For 11 crystals that contain sulfur, the table reports minimum direct gaps as obtained from calculations with mTASK. These calculations were carried out in VASP. All calculations start from structures that had been relaxed with PBEsol. The mean atomic mass requires no calculation beyond the formula of each crystal.

| crystal | minimum direct gap (eV) | mean atomic mass (u) |
|---|---|---|
| PbS (rock salt) | 1.453 | 119.6 |
| ZnAu2SiS4 (I-4) | 1.875 | 77.0 |
| LaNbS4 (C2/c) | 0.989 | 60.0 |
| BaS3 (P-42_1m) | 2.589 | 58.4 |
| ZnAg2SiS4 (I-4) | 3.438 | 54.7 |
| ZnS (P6_3/mmc) | 2.589 | 48.7 |
| ZnCu2SiS4 (I-4) | 2.933 | 43.6 |
| K6SeS2 (I4/mmm) | 6.537 | 42.0 |
| Na6SeS2 (I4/mmm) | 5.986 | 31.2 |
| Li2ZnSiS4 (I-4) | 5.396 | 29.4 |
| Li6SeS2 (I4/mmm) | 5.651 | 20.5 |

Crystals with a larger minimum direct gap tend to have a lower mean atomic mass. A counterexample is found in K6SeS2 and Li2ZnSiS4. With 6.537 eV against 5.396 eV, K6SeS2 has the larger minimum direct gap. With 42.0 u against 29.4 u, its mean atomic mass is still higher than that of Li2ZnSiS4.